**Films that contain nitrogen: electron affinity, ionisation energy and minimum direct gap**

For 9 films that contain nitrogen, the table gives the electron affinity, ionisation energy and minimum direct gap that ABINIT yields at the PBE level.

```
crystal          crystal structure    film  electron affinity (eV)  ionisation energy (eV)  minimum direct gap (eV)
InN(110)               zinc blende   7.1 Å                     4.7                   5.265                      0.7
AlGaIn2N4(010)                  Cm   5.0 Å                     4.6                   5.253                      0.7
AlBN2(11-20)                   R3m   4.3 Å                     3.7                   4.788                      1.1
Sc2AlIn2N5(010)               Imm2   6.8 Å                     2.9                   4.111                      1.2
AlGaB2N4(11-20)               P3m1   4.3 Å                     3.4                   4.970                      1.6
GaAl3N4(010)                    Cm   7.9 Å                     3.3                   5.676                      2.4
AlN(110)               zinc blende   9.3 Å                     3.1                   5.653                      2.8
Al5GaN6(10-10)                P31m  14.1 Å                     3.0                   5.847                      2.9
BN(110)                zinc blende   5.1 Å                     3.9                   6.494                      3.3
```

Crystals with a larger minimum direct gap mostly have a higher ionisation energy as well. An exception is Sc2AlIn2N5(010), whose minimum direct gap of 1.2 eV is larger than that of InN(110) (0.7 eV), while its ionisation energy, 4.111 eV, is lower than that of InN(110), 5.265 eV. At 6.494 eV, the ionisation energy of BN(110) exceeds that of every other crystal here, and at 4.111 eV, the ionisation energy of Sc2AlIn2N5(010) falls below all the rest.